## Table of formation energy and mean nearest-neighbour distance for crystals of space group R3m

I ran PET-MAD-S 1.6 calculations in UPET for 9 crystals of space group R3m, and the table collects their formation energy and mean nearest-neighbour distance.

```json
[
  {"crystal": "Ga2Au2C3", "formation energy (eV/atom)": 1.069, "mean nearest-neighbour distance (Å)": 2.0152},
  {"crystal": "Tl4TeSeC2", "formation energy (eV/atom)": 0.728, "mean nearest-neighbour distance (Å)": 2.4168},
  {"crystal": "SbTe3", "formation energy (eV/atom)": 0.088, "mean nearest-neighbour distance (Å)": 3.1211},
  {"crystal": "AlIn3As2N2", "formation energy (eV/atom)": -0.130, "mean nearest-neighbour distance (Å)": 2.2622},
  {"crystal": "AlGa2In2Sb5", "formation energy (eV/atom)": -0.223, "mean nearest-neighbour distance (Å)": 2.7049},
  {"crystal": "Ga3In4P7", "formation energy (eV/atom)": -0.402, "mean nearest-neighbour distance (Å)": 2.4350},
  {"crystal": "AlSiP", "formation energy (eV/atom)": -0.428, "mean nearest-neighbour distance (Å)": 2.3377},
  {"crystal": "Al3Ga2As2P3", "formation energy (eV/atom)": -0.602, "mean nearest-neighbour distance (Å)": 2.3884},
  {"crystal": "K4Ta3NbS12", "formation energy (eV/atom)": -1.239, "mean nearest-neighbour distance (Å)": 2.5079}
]
```

Of all entries, SbTe3 has the largest mean nearest-neighbour distance, at 3.1211 Å, and Ga2Au2C3 has the smallest, at 2.0152 Å. Between mean nearest-neighbour distance and formation energy there is no clear pattern in this table. For Tl4TeSeC2 the mean nearest-neighbour distance is 2.4168 Å and for Ga3In4P7 it is 2.4350 Å, nearly the same, while the formation energy is 0.728 eV/atom for Tl4TeSeC2 and -0.402 eV/atom for Ga3In4P7.